Here we compare band gaps for 8 crystals with the wurtzite structure. The values come from calculations with AM05, run in VASP. Structure relaxation was done separately, with PBEsol. One column is different. The mean atomic mass comes from the formula, not from the calculations.

```
crystal	mean atomic mass (u)	band gap (eV)
CdTe	120	0.767
GaAs	72	0.379
CdS	72	1.221
MgSe	52	2.659
AlAs	51	1.719
BAs	43	1.050
GaN	42	1.990
BN	12	4.964
```

Band gap spans from 0.379 eV for GaAs to 4.964 eV for BN. So BN has the largest band gap and GaAs the smallest band gap. Mean atomic mass and band gap tend to move in opposite directions. Where the mean atomic mass is higher, the band gap is mostly smaller.

MgSe goes against this. Its mean atomic mass is higher than that of BAs, 52 u against 43 u. Yet its band gap is larger: 2.659 eV against 1.050 eV. Group the crystals by whether they contain arsenic. There are 3 that do, with a mean band gap of 1.049 eV. The others have a mean of 2.320 eV.